## Band gap and formation energy of crystals of space group I-4: Calculated Values

Calculated with PBE in GPAW, the band gap and formation energy of 12 crystals of space group I-4 are collected in the table below. Of the quantities shown, the mean atomic mass is the one set by the formula alone.

```
crystal,band gap (eV),formation energy (eV/atom),mean atomic mass (u)
AlIn4Sb5,0.00,-0.1417,109.5
SrCaMo2O8,3.48,-2.5532,37.3
InTlCu2S4,0.00,-0.3728,71.8
WSnS4,0.78,-0.3586,71.8
Li2CuS2,0.00,-0.7750,28.3
Mg2SiSnP4,1.65,-0.3911,39.9
ZnGeSn2P4,0.00,0.0139,62.4
VBi2AsO8,2.36,-1.5770,56.0
Si2GeSnP4,0.00,0.0723,46.4
Ba2WTeO8,3.10,-2.2041,59.5
AlGaCdS4,2.33,-0.8394,48.2
BaCoSnSe4,0.55,-0.6899,90.1
```

- Where the formation energy is higher, the band gap is usually smaller.
- Compare WSnS4 with Li2CuS2: the formation energy is -0.3586 eV/atom against -0.7750 eV/atom, while the band gap is 0.78 eV against 0.00 eV, so WSnS4 has the larger band gap despite the higher formation energy.
- Si2GeSnP4 has the highest formation energy, 0.0723 eV/atom, while SrCaMo2O8 has the lowest, -2.5532 eV/atom.
- A mean formation energy of -2.1114 eV/atom holds for the 3 crystals that contain oxygen. The remaining ones average -0.3869 eV/atom.